## Table of Fermi velocity, mean nearest-neighbour distance and density for crystals of space group R-3m

Table lists 16 crystals of space group R-3m with Fermi velocity, mean nearest-neighbour distance and density, calculated with r2SCAN in VASP 6.6.1. Note on mean atomic mass: derived from the formula only.

| crystal | mean Fermi velocity (×10⁵ m/s) | mean nearest-neighbour distance (Å) | mean atomic mass (u) | density (g/cm³) |
|---|---|---|---|---|
| V2N | 3.2 | 1.99 | 38.6 | 6.096 |
| NbMoSi2 | 4.1 | 2.51 | 61.3 | 6.279 |
| ZnPt | 7.6 | 2.64 | 130.2 | 14.784 |
| CuIr | 3.8 | 2.62 | 127.9 | 16.135 |
| TaVC2 | 5.0 | 2.15 | 64.0 | 10.506 |
| Ti2SiN | 4.2 | 2.24 | 34.5 | 4.557 |
| LiMoO2 | 6.8 | 2.07 | 33.7 | 6.282 |
| In2TeO | 5.3 | 2.68 | 93.3 | 7.260 |
| MgGeP2 | 5.7 | 2.57 | 39.7 | 3.731 |
| HfTiN2 | 6.5 | 2.19 | 63.6 | 9.971 |
| CoRh | 4.1 | 2.60 | 80.9 | 10.597 |
| CuMo | 6.1 | 2.66 | 79.7 | 9.511 |
| FeW3 | 5.3 | 2.67 | 151.8 | 16.928 |
| TaPd | 4.9 | 2.85 | 143.7 | 14.565 |
| TaW | 5.2 | 2.83 | 182.4 | 17.393 |
| PtRu | 4.5 | 2.73 | 148.1 | 17.048 |

Range of Fermi velocity: from 3.2 ×10⁵ m/s for V2N to 7.6 ×10⁵ m/s for ZnPt. The table gives no clear link between mean nearest-neighbour distance and Fermi velocity. Pair ZnPt/FeW3. Mean nearest-neighbour distance: 2.64 Å/2.67 Å, nearly equal. Fermi velocity: 7.6 ×10⁵ m/s/5.3 ×10⁵ m/s, clearly apart.